For 13 crystals that contain cobalt, I calculated volume per atom and density with PET-MAD-S 1.6 in UPET, and the table collects them.

```json
[
  {"crystal": "Sr4CoCuN4", "structure": "C2/m", "volume per atom (Å³)": 18.42, "density (g/cm³)": 4.8},
  {"crystal": "TiVCo2Si2", "structure": "Pmn2_1", "volume per atom (Å³)": 12.22, "density (g/cm³)": 6.2},
  {"crystal": "Co3O4", "structure": "Fd-3m", "volume per atom (Å³)": 9.01, "density (g/cm³)": 6.3},
  {"crystal": "CoNi3Si4", "structure": "R3", "volume per atom (Å³)": 10.93, "density (g/cm³)": 6.6},
  {"crystal": "CdCoB2", "structure": "Amm2", "volume per atom (Å³)": 10.82, "density (g/cm³)": 7.4},
  {"crystal": "Co3PdSi3Ge", "structure": "R3", "volume per atom (Å³)": 11.76, "density (g/cm³)": 7.8},
  {"crystal": "CoNiRuGe6", "structure": "P3m1", "volume per atom (Å³)": 15.45, "density (g/cm³)": 7.8},
  {"crystal": "CoPdO2", "structure": "R-3m", "volume per atom (Å³)": 10.24, "density (g/cm³)": 8.0},
  {"crystal": "CoSn", "structure": "P6/mmm", "volume per atom (Å³)": 16.59, "density (g/cm³)": 8.9},
  {"crystal": "CoCu5Sn2", "structure": "Pmm2", "volume per atom (Å³)": 13.61, "density (g/cm³)": 9.4},
  {"crystal": "AlCo2Bi", "structure": "P2_1", "volume per atom (Å³)": 14.71, "density (g/cm³)": 10.0},
  {"crystal": "CoIrSiGe", "structure": "P2_1", "volume per atom (Å³)": 12.91, "density (g/cm³)": 11.3},
  {"crystal": "Nb3Co6AgW3", "structure": "Cm", "volume per atom (Å³)": 13.54, "density (g/cm³)": 12.2}
]
```

No clear trend links volume per atom to density in this set. Density is the mean atomic mass divided by the volume per atom. With mass in u and volume in Å³, multiplying by 1.6605 gives g/cm³.